Table of degree of spin polarisation near the Fermi level and maximum atomic spin moment: crystals that contain cobalt

The degree of spin polarisation near the Fermi level and maximum atomic spin moment of 11 crystals that contain cobalt were computed with VASP, using PBE, and are shown in the following table. The calculations used structures that had first been relaxed with PBEsol. The mean atomic mass column needs no calculation, since it follows from the formula alone.

| crystal | structure | degree of spin polarisation (%) | max. spin moment of an atom (μB) | mean atomic mass (u) |
|---|---|---|---|---|
| Fe4Co3Ni | Cmmm | 71.6 | 2.68 | 57 |
| FeCo6Pt | P4/mmm | 67.0 | 2.56 | 76 |
| FeCoNi2 | Pmmm | 63.8 | 2.54 | 58 |
| Fe2Co5 | C2/m | 60.1 | 2.46 | 58 |
| CoCu2SnSe4 | I-42m | 32.8 | 1.87 | 78 |
| Co2CuAg3Sn2 | Amm2 | 47.2 | 1.27 | 93 |
| FeCoB2 | Pmn2_1 | 68.2 | 1.15 | 34 |
| Co3Ru | P6_3/mmc | 25.5 | 0.95 | 69 |
| Al2CoRh | C2/m | 10.1 | 0.66 | 54 |
| Co2RhMo | P4/mmm | 1.8 | 0.42 | 79 |
| CoPd2RuGe2 | P-6m2 | 12.8 | 0.24 | 86 |

- On the whole, a higher degree of spin polarisation near the Fermi level goes together with a larger maximum atomic spin moment in this table.
- Compare FeCoB2 with Fe2Co5. The degree of spin polarisation near the Fermi level of FeCoB2 is higher (68.2 % against 60.1 %), while its maximum atomic spin moment is smaller (1.15 μB against 2.46 μB), contrary to the tendency.
- The 5 crystals that contain iron have a mean degree of spin polarisation near the Fermi level of 66.1 %. For the others, the mean is 21.7 %.
- The degree of spin polarisation near the Fermi level hardly differs between FeCo6Pt (67.0 %) and FeCoB2 (68.2 %), while the maximum atomic spin moment does: 2.56 μB for FeCo6Pt, 1.15 μB for FeCoB2.